Computed density and volume per atom across crystals that contain sodium

This section collects density and volume per atom for 13 crystals that contain sodium. The values are results of PET-OMAD-S calculations carried out with UPET 0.3.1. The mean atomic mass requires no calculation of the crystal. It is obtained from the formula alone.

```
crystal       structure  density (g/cm³)  volume per atom (Å³)  mean atomic mass (u)
NaCo2CuO4          C2/m             6.04                  9.22                 33.55
NaTeH6O6F            R3             3.19                  9.43                 18.11
Na2SiO3          Cmc2_1             2.61                 12.96                 20.34
Na2HCl           P4/mmm             1.76                 19.44                 20.61
NaLiSn4As4         P2/m             5.51                 24.24                 80.45
NaSb2       cubic Laves             5.05                 29.20                 88.84
Cs2NaYCl6         Fm-3m             3.24                 30.29                 59.04
KNaBr2           P4/mmm             2.96                 31.13                 55.47
Na3LiI4           Pm-3m             3.87                 31.27                 72.94
Na6GeTe            Pmmm             1.88                 37.38                 42.27
NaSbTe2            P3m1             4.36                 38.07                 99.99
Cs2NaScI6         Fm-3m             4.37                 41.59                109.52
Cs5NaSe3          P-62m             3.89                 43.82                102.72
```

Among these crystals, Cs5NaSe3 has the largest volume per atom (43.82 Å³), while NaCo2CuO4 has the smallest (9.22 Å³). When the crystals are compared pairwise, the one with the larger volume per atom mostly has the higher mean atomic mass too. An exception is found in Na6GeTe and NaLiSn4As4. The volume per atom is 37.38 Å³ for Na6GeTe and 24.24 Å³ for NaLiSn4As4, so Na6GeTe has the larger volume per atom, while its mean atomic mass, 42.27 u, is lower than that of NaLiSn4As4, 80.45 u. The same kind of deviation is seen between Na2SiO3 and NaCo2CuO4. The volume per atom of Na2SiO3 is larger than that of NaCo2CuO4 (12.96 Å³ and 9.22 Å³), and yet the mean atomic mass of Na2SiO3 is lower, at 20.34 u against 33.55 u. Although Na6GeTe and NaSbTe2 are very close in volume per atom, at 37.38 Å³ and 38.07 Å³, their values of the mean atomic mass, 42.27 u and 99.99 u, are clearly apart. The mean volume per atom is 32.64 Å³ for the crystals outside the group of 3 that contain oxygen, and 10.54 Å³ within that group.